# Results for crystals of three elements: maximum zone-centre phonon frequency without LO shift, formation energy and minimum optical phonon frequency

For 17 crystals of three elements we compute the maximum zone-centre phonon frequency without LO shift, formation energy and minimum optical phonon frequency with MACE-MPA-0+D3(BJ) in MACE. The table gives the values.

| crystal | structure | max. phonon at Γ, no LO shift (cm⁻¹) | formation energy (eV/atom) | min. optical phonon at Γ (cm⁻¹) |
|---|---|---|---|---|
| MgZn6O7 | C2/m | 519 | -1.70 | 122 |
| CaZn3O4 | R-3m | 536 | -1.87 | 88 |
| Ga2SbP | P-4m2 | 335 | -0.21 | 72 |
| GaInTe2 | P-6m2 | 240 | -0.29 | 18 |
| Mg5Zn3Se8 | R3m | 343 | -1.00 | 36 |
| Bi4Se3S3 | C2/m | 248 | -0.47 | 43 |
| Sn3Se4S2 | Cm | 290 | -0.45 | 50 |
| NbBiO4 | P-4m2 | 625 | -2.08 | -126 |
| YAl3O6 | R3 | 759 | -3.31 | 162 |
| ZnSnO2 | P2_1/m | 545 | -1.38 | 62 |
| HfTeO4 | Cmmm | 659 | -2.39 | -214 |
| AlGaO3 | C2/m | 778 | -2.67 | 123 |
| Al2CdTe4 | spinel | 304 | -0.35 | 40 |
| LuScO3 | C2/m | 641 | -3.78 | 93 |
| Lu3NbO7 | Cmmm | 777 | -3.51 | -190 |
| Ta2Te2S9 | Fdd2 | 358 | -0.47 | 20 |
| GaInO3 | R3c | 624 | -1.92 | 130 |

The formation energy spans from -3.78 eV/atom for LuScO3 to -0.21 eV/atom for Ga2SbP. Crystals with a higher maximum zone-centre phonon frequency without LO shift mostly have a lower formation energy. Ga2SbP departs from this tendency. Its maximum zone-centre phonon frequency without LO shift is higher than that of Bi4Se3S3 (335 cm⁻¹ against 248 cm⁻¹), but its formation energy is higher (-0.21 eV/atom against -0.47 eV/atom). Grouping the 10 crystals that contain oxygen gives a mean formation energy of -2.46 eV/atom. Outside this group the mean is -0.46 eV/atom. Each negative frequency in the table represents an imaginary phonon frequency. Its presence tells us that the structure, in this form, is not stable.